## Calculated net spin moment per atom and degree of spin polarisation near the Fermi level of crystals of four elements

We calculated the net spin moment per atom and degree of spin polarisation near the Fermi level of 7 crystals of four elements with LDA (VWN), using FLEUR MaX-R8.1. The values are collected below. Structure relaxation was done earlier, with PBEsol. Mean atomic masses come directly from the formulas, not from the calculations.

| crystal | structure | net moment per atom (μB) | degree of spin polarisation (%) | mean atomic mass (u) |
|---|---|---|---|---|
| La2TiCoO6 | Fm-3m | 0.10 | 100 | 48 |
| Y2MnCoPb2 | P-4m2 | 0.65 | 31 | 118 |
| Mn2AlGaGe2 | P4mm | 0.55 | 74 | 59 |
| Gd2MnCoPb2 | P-4m2 | 2.99 | 20 | 140 |
| La2MnCoPb2 | P-4m2 | 0.66 | 7 | 134 |
| Lu2TiCoO6 | Fm-3m | 0.08 | 78 | 55 |
| HfVCoSi2 | I-4m2 | 0.32 | 15 | 69 |

Of all entries, La2TiCoO6 reaches the highest degree of spin polarisation near the Fermi level with 100 %, while La2MnCoPb2 stays at 7 %, the lowest value listed. The mean atomic mass mostly runs against the degree of spin polarisation near the Fermi level. A crystal whose degree of spin polarisation near the Fermi level is higher usually has a lower mean atomic mass. An exception appears with Y2MnCoPb2, whose degree of spin polarisation near the Fermi level of 31 % exceeds that of HfVCoSi2 (15 %). Its mean atomic mass, 118 u, is nevertheless higher than that of HfVCoSi2, 69 u. Among the 3 crystals that contain lead, the degree of spin polarisation near the Fermi level averages 19 %. The other crystals average 67 %.